## Crystals of space group Amm2: Poisson's ratio, shear modulus and volume per atom

For 8 crystals of space group Amm2, the Poisson's ratio, shear modulus and volume per atom below were calculated with SevenNet-0+D3(BJ) in SevenNet.

```
crystal     Poisson's ratio  shear modulus (GPa)  volume per atom (Å³)
Li8SiGeO8            0.2711                48.12                   9.2
RbK3Ni2O4            0.2979                13.78                  20.5
GaCuS2               0.3720                18.81                  18.6
KLaSn2O6             0.2741                75.66                  13.6
Bi4BrCl3O4           0.2741                25.10                  19.1
Sr2ZrTiO6            0.3452                45.07                  13.5
KScSn2O6             0.2968                56.37                  13.5
Rb3KNi2O4            0.3070                12.20                  21.8
```

As a tendency, the shear modulus is lower where the volume per atom is larger. An exception: KLaSn2O6 has a larger volume per atom than Li8SiGeO8 (13.6 Å³ against 9.2 Å³), and still its shear modulus of 75.66 GPa is higher than that of Li8SiGeO8, 48.12 GPa. KLaSn2O6 and Sr2ZrTiO6 have nearly the same volume per atom (13.6 Å³ and 13.5 Å³), but their shear modulus differs clearly: 75.66 GPa against 45.07 GPa. Of these, Rb3KNi2O4 has the largest volume per atom (21.8 Å³) and Li8SiGeO8 the smallest volume per atom (9.2 Å³).